**Data set: effective hole mass, band gap and volume per atom of crystals of four elements**

The table below collects the effective hole mass, band gap and volume per atom for 12 crystals of four elements. Every value comes from an optB88-vdW calculation carried out in SIESTA 5.4.2.

```
crystal	structure	hole mass (mₑ)	band gap (eV)	volume per atom (Å³)
Li2TaNbO6	R3	2.093	3.4	10.8
Li2MoGeO6	R-3	2.075	2.0	9.9
Ba2SiGeN4	I-4	1.167	2.4	15.6
La2ScAlO6	R-3	1.032	4.3	12.3
Zn2GaPN4	I-4	1.026	2.5	11.0
LuAlGa2Se6	R3	0.853	0.3	24.0
Li2ZnSnSe4	I-4	0.427	1.3	25.4
CaMgBiF	P4/nmm	0.384	0.8	22.5
MgZn2Se2S	I-4m2	0.374	2.0	23.1
MgHg3Ge2Se8	C2	0.183	0.4	27.8
Ga2In2Se3S	P3m1	0.122	0.3	27.6
CsGeI2Cl	Pmm2	0.107	0.8	38.0
```

For the 3 crystals that contain oxygen, the mean band gap comes to 3.2 eV, against 1.2 eV for the other entries. The band gaps and volumes per atom in the table broadly move in opposite directions, so that a crystal with a larger band gap usually has a smaller volume per atom. One departure from this trend is La2ScAlO6: its band gap of 4.3 eV is larger than that of Li2MoGeO6 (2.0 eV), yet its volume per atom, 12.3 Å³, is larger than the 9.9 Å³ of Li2MoGeO6. The crystals CsGeI2Cl and LuAlGa2Se6 likewise depart from the tendency. Although CsGeI2Cl has the larger band gap of the two, 0.8 eV against 0.3 eV for LuAlGa2Se6, it shows the larger volume per atom, 38.0 Å³ against 24.0 Å³.